Using VASP at the r2SCAN level, the lattice parameter a, band gap, effective hole mass and lattice parameter b were computed for 9 crystals of space group Cmm2 that contain selenium, and the table below reports them.

| crystal | a (Å) | band gap (eV) | hole mass (mₑ) | b (Å) |
|---|---|---|---|---|
| VCu3Se2S2 | 7.62 | 1.040 | 0.63 | 7.89 |
| NbCu3Se2S2 | 7.76 | 1.633 | 0.68 | 8.01 |
| TaCu3Se2S2 | 7.77 | 1.886 | 0.70 | 8.02 |
| Zn2CdSnTe2Se2 | 8.45 | 0.640 | 0.62 | 9.72 |
| Zn2BeCdTe2Se2 | 8.37 | 1.667 | 0.31 | 8.39 |
| Zn2CdHgTe2Se2 | 8.59 | 0.568 | 0.15 | 8.69 |
| Zn3CdTe2Se2 | 8.49 | 1.231 | 0.25 | 8.54 |
| MgZn2CdTe2Se2 | 8.53 | 1.440 | 0.31 | 8.63 |
| Mg3Zn3Cd2Se8 | 8.30 | 2.062 | 0.40 | 8.31 |

Across the table, crystals with a larger lattice parameter a mostly have a larger lattice parameter b as well, although the link is not strict. A counterexample appears with MgZn2CdTe2Se2 and Zn2CdSnTe2Se2: with 8.53 Å against 8.45 Å, MgZn2CdTe2Se2 has the larger lattice parameter a, and still its lattice parameter b is smaller, at 8.63 Å compared with 9.72 Å.

Of the crystals in the table, Zn2CdHgTe2Se2 has the largest lattice parameter a, at 8.59 Å, and VCu3Se2S2 the smallest lattice parameter a, at 7.62 Å. Averaged over the 3 crystals that contain sulfur, the lattice parameter a is 7.72 Å. For the rest of the table the mean is 8.46 Å.